Calculated minimum direct gap and maximum atomic spin moment of crystals that contain manganese

For 9 crystals that contain manganese, the table gives minimum direct gap and maximum atomic spin moment. The values come from r2SCAN+rVV10 calculations run in VASP 6.6.1. Geometries come from a prior relaxation with PBE. The mean atomic mass is not a calculated result. It follows from the formula. Some of these crystals exist only on paper, and calculations like these cannot show which ones can be made.

```
crystal     structure  minimum direct gap (eV)  max. spin moment of an atom (μB)  mean atomic mass (u)
ZrMnO3            R-3                     3.02                              4.52                 38.83
MnS         NiAs type                     1.15                              4.22                 43.50
NaMn2InS4       I-42m                     2.42                              4.29                 46.99
Mn2AsCl         P-6m2                     1.30                              4.19                 55.06
HfMnO3            R-3                     3.43                              4.53                 56.29
NaMn2InSe4      I-42m                     2.05                              4.33                 70.45
BaMnSbF        P4/nmm                     1.09                              4.10                 83.26
Mn2BiCl         P-6m2                     0.36                              4.26                 88.58
CsMnI3       P6_3/mmc                     2.83                              4.45                113.71
```

At the top of the range in maximum atomic spin moment stands HfMnO3 with 4.53 μB. At the bottom stands BaMnSbF with 4.10 μB. As a rule, the entries with a larger minimum direct gap are also those with a larger maximum atomic spin moment. Mn2AsCl and Mn2BiCl go against this: Mn2AsCl has the larger minimum direct gap of the two (1.30 eV against 0.36 eV), yet its maximum atomic spin moment is smaller, 4.19 μB against 4.26 μB.